Listed below are 17 crystals of four elements together with their bulk modulus and Debye temperature. These quantities were computed at the PBEsol level, and the unnamed code was used for all calculations.

| crystal | structure | bulk modulus (GPa) | elastic Debye temperature (K) |
|---|---|---|---|
| Mg2SiGeN4 | Pc | 166 | 731.79 |
| ZrNb3CN3 | Amm2 | 296 | 692.26 |
| Nb2Cr2CN | P4mm | 298 | 689.58 |
| Ti3NbAl2N2 | P3m1 | 173 | 683.62 |
| ZrCoBC | P4/nmm | 247 | 669.31 |
| Ta2NbCN2 | P3m1 | 333 | 617.63 |
| TaWMo2N2 | P4mm | 338 | 510.37 |
| Ta2VWC2 | P3m1 | 273 | 457.34 |
| Mg2Bi3SbO12 | Cmm2 | 142 | 438.92 |
| MnCoRhGe | F-43m | 219 | 415.73 |
| HfTi2WSi4 | Pmm2 | 158 | 411.51 |
| TiTaAlW | P4mm | 176 | 350.99 |
| Mg2Zn2HgSe5 | I-4m2 | 55 | 219.27 |
| Zn5CdTe5S | P3m1 | 50 | 214.29 |
| LiAl3Ag2Te6 | P31m | 50 | 192.45 |
| Cd6Te3Se2S | P31m | 46 | 169.87 |
| InAu3BiSb | P2_1/m | 79 | 131.23 |

Crystals with a higher Debye temperature tend to have a higher bulk modulus as well. A deviation is observed for Mg2SiGeN4 compared with TaWMo2N2. Its Debye temperature is higher (731.79 K against 510.37 K), but its bulk modulus (166 GPa) is lower than that of TaWMo2N2 (338 GPa).